## Minimum direct gaps in crystals that contain magnesium

Calculations with PBE in GPAW 26.7.0 give the minimum direct gaps of the 12 crystals that contain magnesium shown in the table. All structures are those obtained by prior relaxation with PBEsol. The mean atomic mass follows directly from the composition and is not a result of the calculations. Some of these crystals exist only on paper, and calculations of this kind cannot show whether all of them can be made.

```
crystal,minimum direct gap (eV),mean atomic mass (u)
Mg3ZnO4 (Cm),2.480,25.3
Mg5Cd3S8 (P3m1),1.844,44.7
Mg3Zn2O5 (Immm),3.047,28.4
SrMg2As2 (P-3m1),1.554,57.2
MgZnHg3Te5 (Cm),0.157,132.9
MgCd5S6 (P3m1),1.397,64.9
MgCdC2O6 (R-3),4.612,25.7
Ca2MgP2H4O10 (P-1),5.854,17.4
MgCdTe2 (P-4m2),1.534,98.0
MgZnSn2O6 (Pm),0.436,42.3
Mg2HfTiO6 (P4/mmm),1.246,37.1
MgZn5O6 (Cm),1.153,37.3
```

Minimum direct gap and mean atomic mass tend to move in opposite directions, a larger minimum direct gap mostly going with a lower mean atomic mass. Although the minimum direct gap of MgCdTe2 is larger than that of MgZnSn2O6 (1.534 eV against 0.436 eV), its mean atomic mass is higher (98.0 u against 42.3 u). Mg5Cd3S8 and Mg2HfTiO6 also depart from the tendency: Mg5Cd3S8 has the larger minimum direct gap (1.844 eV against 1.246 eV), yet its mean atomic mass is higher (44.7 u against 37.1 u).